## Calculated maximum atomic spin moment and density of states near the Fermi level of films that contain rhodium

This table gives maximum atomic spin moment and density of states near the Fermi level for 6 films that contain rhodium, all values calculated with AM05 in SIESTA 5.4.2. All structures are those obtained by prior relaxation with PBEsol.

```
crystal	film	max. spin moment of an atom (μB)	DOS within 0.2 eV of the Fermi level (states/eV per atom)
CoRh(100)	8 Å, Co at the surface	1.86	1.5
CoNiRh2(100)	8 Å, Ni at the surface	1.81	1.6
AlCoRh2(100)	8 Å, Al at the surface	1.60	1.2
CoRh2Ru(100)	8 Å, Ru at the surface	1.34	1.6
K2RhF6(10-10)	10 Å, K at the surface	0.64	0.8
CsKRhF6(10-10)	10 Å, Cs at the surface	0.64	0.8
```

Crystals with a larger maximum atomic spin moment generally have a higher density of states near the Fermi level. The tendency does not hold for CoRh(100) and CoRh2Ru(100): the maximum atomic spin moment of CoRh(100) is larger (1.86 μB against 1.34 μB), while its density of states near the Fermi level is lower (1.5 states/eV per atom against 1.6 states/eV per atom).